## Density of states near the Fermi level and maximum atomic spin moment for a set of point defects in crystals that contain manganese

Below are calculated values of density of states near the Fermi level and maximum atomic spin moment for 16 point defects in crystals that contain manganese. The calculations used PBE in Quantum ESPRESSO 7.5.

```
crystal,crystal structure,defect,DOS within 0.4 eV of the Fermi level (states/eV per atom),max. spin moment of an atom (μB)
MnPd,CsCl type,"Pt-doped, cell of 32 atoms",0.550,3.9
MnSn2,I4/mcm,12.5% Mo,0.642,2.7
MnB2,P6/mmm,"Cl-doped, cell of 24 atoms",0.397,2.6
Mn6Ga2CN,P4/mmm,16.7% Cu,0.748,1.8
MnIr,P4/mmm,"Co-doped, cell of 32 atoms",1.084,2.5
MnCoSb4,P2/m,"Cu-doped, cell of 24 atoms",0.544,2.4
Mn3Al3Ir2,P-6m2,16.7% Zn,0.519,3.4
MnCoSb,half-Heusler,"Ni-doped, cell of 24 atoms",0.593,3.3
Mn2Co3Ni3,P-4m2,16.7% Cu,1.262,3.0
MnRu3O8,C2/m,"H interstitial, cell of 25 atoms",0.567,2.3
MnIn2FeO6,P-6m2,"In vacancy, cell of 29 atoms",0.226,2.9
MnBe4Ru,P6_3mc,"Ru vacancy, cell of 35 atoms",0.380,2.8
Mn2FeIr,Heusler,"Ir vacancy, cell of 31 atoms",1.052,3.0
MnZn3,P4/mmm,"Mn vacancy, cell of 31 atoms",0.460,3.2
MnHg,CsCl type,"Mn-on-Hg antisite, cell of 32 atoms",0.671,3.9
V2MnFe,P4/mmm,"Fe-on-Mn antisite, cell of 32 atoms",0.967,1.1
```

In this set, the maximum atomic spin moment does not follow the density of states near the Fermi level in any clear way. Pt-doped MnPd and Cu-doped MnCoSb4 are close in density of states near the Fermi level: 0.550 states/eV per atom and 0.544 states/eV per atom. In maximum atomic spin moment they are far apart: 3.9 μB and 2.4 μB.